### Calculated band gaps across crystals that contain lead

Using FLEUR with PW91, we calculated the band gaps of 8 crystals that contain lead, and the results are collected in the table. Relaxation of the structures had been done with r2SCAN ahead of these runs. Mean atomic mass is not a calculated result but follows from the chemical formula.

```
crystal	mean atomic mass (u)	band gap (eV)
BaZr2PbO6 (P4/mmm)	62.30	3.3
HfPbO3 (cubic perovskite)	86.74	2.5
Hf2Pb3O7 (I4/mmm)	90.88	2.1
RbPbCl3 (cubic perovskite)	79.80	2.1
BePb2SeS2 (P3m1)	94.42	0.7
HgPbSe2 (R-3m)	141.43	0.0
GaPt6Pb (P4/mmm)	180.93	0.0
Zn2PbSbP (P4mm)	98.14	0.0
```

Averaged over the 3 crystals that contain oxygen, the band gap is 2.6 eV. For the rest, it is 0.6 eV. Sorting by mean atomic mass shows a tendency: the higher the mean atomic mass, the smaller the band gap, with some departures. HfPbO3 and RbPbCl3 run against this tendency: HfPbO3 has the higher mean atomic mass of the two (86.74 u against 79.80 u), yet its band gap is larger (2.5 eV against 2.1 eV).